### Change in volume per atom and maximum gap near the Fermi level for a set of point defects in crystals that contain carbon

Calculated change in volume per atom and maximum gap near the Fermi level are tabulated for 11 point defects in crystals that contain carbon. Calculations were done with LDA in VASP 6.6.1.

\begin{tabular}{lrrrr}
\hline
crystal & crystal structure & defect & change in volume (\%) & max. gap near the Fermi level (eV) \\
\hline
LiAlC2O6 & R-3 & P-doped, cell of 40 atoms & 10.09 & 1.625 \\
HfSiC2 & R3m & As-doped, cell of 28 atoms & 3.71 & 1.230 \\
TiSi3C4 & P3m1 & P-doped, cell of 32 atoms & 3.41 & 0.975 \\
Si4SnC5 & Cm & P-doped, cell of 30 atoms & 3.41 & 0.516 \\
C & diamond & P-doped, cell of 54 atoms & 2.83 & 3.741 \\
Zr3Si5C8 & P-4 & Sb-doped, cell of 32 atoms & 2.43 & 0.296 \\
Mg2C & antifluorite & Se-doped, cell of 48 atoms & 2.34 & 0.534 \\
SiC & P3m1 & B-doped, cell of 40 atoms & 1.08 & 1.002 \\
Si2CO6 & C2 & 4.17\% N & 0.58 & 4.919 \\
GeC7 & P-43m & Si-doped, cell of 64 atoms & -0.45 & 2.400 \\
Al2CS & R3m & N-doped, −2\% biaxial strain in the (0001) plane, cell of 28 atoms & -0.56 & 0.959 \\
\hline
\end{tabular}

No consistent trend links the maximum gap near the Fermi level to the change in volume per atom across these crystals. The largest change in volume per atom is found for P-doped LiAlC2O6 (10.09 %), the smallest for N-doped Al2CS (-0.56 %).